Elastic constant C11, elastic constant C33 and formation energy of crystals that contain zirconium, a worked exercise

For this exercise we take 9 crystals that contain zirconium and tabulate their elastic constant C11, elastic constant C33 and formation energy. Every value was calculated with PET-OMat-S, using UPET.

| crystal | C11 (GPa) | C33 (GPa) | formation energy (eV/atom) |
|---|---|---|---|
| ZrAg (P4/nmm) | 132.31 | 134.6 | -0.14 |
| Zr5SiN8 (R-3m) | 353.56 | 312.4 | -1.33 |
| CaZrPd6B (P4mm) | 190.56 | 167.1 | -0.66 |
| ZrMoN2 (P-3m1) | 392.96 | 514.5 | -0.87 |
| Zr2Si4Ge5C (P3m1) | 73.49 | 172.4 | 0.27 |
| ZrHf2Ti2N5 (R3m) | 433.03 | 412.1 | -1.77 |
| ZrTi5N6 (P-3m1) | 453.78 | 438.7 | -1.76 |
| ZrRuSi2 (P4/mmm) | 196.49 | 249.6 | -0.39 |
| Zr3Hf2CN4 (I4mm) | 420.41 | 494.8 | -1.66 |

No crystal in the table exceeds the elastic constant C33 of ZrMoN2, which is 514.5 GPa, and none falls below that of ZrAg, which is 134.6 GPa. The elastic constant C11 and the elastic constant C33 broadly rise together: the crystals with a higher elastic constant C11 are, for the most part, those with a higher elastic constant C33. This does not hold for every pair. Although the elastic constant C11 of ZrHf2Ti2N5 (433.03 GPa) is higher than that of ZrMoN2 (392.96 GPa), the elastic constant C33 of ZrHf2Ti2N5 is lower: 412.1 GPa against 514.5 GPa.